### Calculated mean nearest-neighbour distance, elastic constant C11, elastic constant C13 and elastic constant C44 for crystals that contain palladium

We calculated the mean nearest-neighbour distance, elastic constant C11, elastic constant C13 and elastic constant C44 of 13 crystals that contain palladium with MACE-MPA-0, using MACE. The results are summarized in the table.

```
crystal,structure,mean nearest-neighbour distance (Å),C11 (GPa),C13 (GPa),C44 (GPa)
PdIr,P4/mmm,2.736,444.1,201.8,143.6
Co3PdSi4,R3,2.346,346.9,156.7,84.6
Ni2Pd2Rh3,R3m,2.635,366.1,125.4,83.3
Mn2Fe2Co2PdPt,R3m,2.537,227.8,84.8,51.1
PdIrGe,P6_3/mmc,2.572,216.0,153.7,43.4
InCuPd,P3m1,2.662,198.8,72.4,30.6
Pd8SiGe3,P-6m2,2.579,166.4,109.9,24.3
NiAuPdSn,P3m1,2.548,104.3,66.2,19.9
Cu3Pd3Sn2,R-3m,2.681,193.8,77.0,19.4
Ag4Hg4Pd,I4/mmm,2.885,84.5,58.6,13.9
AgAuPd2Sn2,P3m1,2.827,126.2,73.0,9.8
Pd4Si3Ge,R3,2.549,163.1,98.5,7.0
NaPd2O3,R-3m,2.118,109.3,21.4,4.2
```

The elastic constant C13 is highest for PdIr and lowest for NaPd2O3, with values of 201.8 GPa and 21.4 GPa. In most cases, a crystal whose elastic constant C11 is higher also has a higher elastic constant C13. Compare InCuPd with Pd4Si3Ge: the elastic constant C11 is 198.8 GPa for InCuPd and 163.1 GPa for Pd4Si3Ge, so InCuPd has the higher elastic constant C11. Its elastic constant C13, however, is lower, 72.4 GPa against 98.5 GPa. A further case is Mn2Fe2Co2PdPt compared with Pd8SiGe3. Although Mn2Fe2Co2PdPt has the higher elastic constant C11 (227.8 GPa versus 166.4 GPa), its elastic constant C13 is lower, at 84.8 GPa versus 109.9 GPa.